# Crystals that contain nickel compared by mean nearest-neighbour distance and density

Computed with PET-MAD-S 1.6 (UPET): mean nearest-neighbour distance and density for 12 crystals that contain nickel. Mean atomic masses are from the formulas, not from the runs.

```
crystal,structure,mean atomic mass (u),mean nearest-neighbour distance (Å),density (g/cm³)
Nb2NiWMo4,P4/mmm,101.52,2.7296,10.8
Ni4Bi3Sb,P-6m2,122.93,2.6340,10.9
Ni3Sn4,C2/m,92.99,2.5710,8.7
KNi2Se2,I4/mmm,62.89,2.5651,5.2
Al5Ni3,P4/mmm,38.87,2.5253,5.1
Ta3NbNi8,P3m1,92.11,2.4837,12.1
NiPtSiGe,P2_1/m,88.62,2.3723,10.3
NiRhAs,P4/nmm,78.84,2.3634,10.0
Ni2Pt2Si3Ge,Pm,83.05,2.3565,9.9
CoNiGe2,Pmc2_1,65.72,2.3175,8.4
Na2NiF6,Fm-3m,24.30,1.9695,3.4
Ni2BrN,P3m1,52.82,1.9649,6.1
```

The density ranges from 3.4 g/cm³ for Na2NiF6 to 12.1 g/cm³ for Ta3NbNi8. The mean atomic mass and the density tend to move together: higher mean atomic mass, higher density. Nb2NiWMo4 breaks the pattern relative to Ta3NbNi8, with a higher mean atomic mass (101.52 u vs 92.11 u) but a lower density (10.8 g/cm³ vs 12.1 g/cm³). The reason Nb2NiWMo4 comes out less dense than Ta3NbNi8, despite heavier atoms, is its volume per atom of 15.667 Å³ against 12.619 Å³. Since density is mass per atom divided by volume per atom, the extra room outweighs the extra mass.